Using PET-MAD-S 1.6 as implemented in UPET, we computed the density, maximum zone-centre phonon frequency without LO shift, minimum optical phonon frequency and volume per atom of 15 crystals of space group Pm. The table below summarizes these values.

| crystal | density (g/cm³) | max. phonon at Γ, no LO shift (cm⁻¹) | min. optical phonon at Γ (cm⁻¹) | volume per atom (Å³) |
|---|---|---|---|---|
| Si4GePbN8 | 5.0 | 1021.35 | 61.4 | 11.91 |
| ZrCrO5 | 4.3 | 858.68 | -569.8 | 12.21 |
| Si2Sn3C3 | 5.5 | 845.06 | 100.5 | 16.84 |
| Sc3B5As8 | 4.6 | 834.00 | 62.2 | 17.59 |
| Zr3TiN2 | 6.4 | 532.48 | 68.3 | 15.13 |
| Ti3MoSi4 | 5.1 | 464.53 | 165.2 | 14.46 |
| Ti3NbSi4 | 4.9 | 455.66 | 159.8 | 14.89 |
| Zr2TiPdSi4 | 5.6 | 434.41 | 78.3 | 16.54 |
| Zr3WSi4 | 7.2 | 429.48 | 112.7 | 16.48 |
| V2W2Si5Ge3 | 8.4 | 404.93 | 130.1 | 13.56 |
| Al2GaIn5Sb2As6 | 5.2 | 360.66 | 32.1 | 27.74 |
| In2AsP | 5.2 | 313.26 | 42.9 | 27.03 |
| Pd2Te2SeS | 7.3 | 245.62 | 78.1 | 21.95 |
| Hf2Te3Se | 7.3 | 196.51 | 57.5 | 30.91 |
| GaIn3Ag3Sb | 7.8 | 158.84 | 34.2 | 22.75 |

In general, the volume per atom is smaller where the maximum zone-centre phonon frequency without LO shift is higher, although the trend is not strict. The trend does not hold for Si2Sn3C3 and V2W2Si5Ge3. Although the maximum zone-centre phonon frequency without LO shift of Si2Sn3C3, 845.06 cm⁻¹, is higher than that of V2W2Si5Ge3, 404.93 cm⁻¹, its volume per atom is larger, at 16.84 Å³ against 13.56 Å³. The mean volume per atom is 25.84 Å³ among the 3 crystals that contain indium and 16.87 Å³ among the rest. Imaginary phonon frequencies appear in the table as negative values. Where they occur, the structure cannot be regarded as stable in this form. Whether all of these crystals can be made is not something these calculations reveal, and some of them have so far existed only on paper.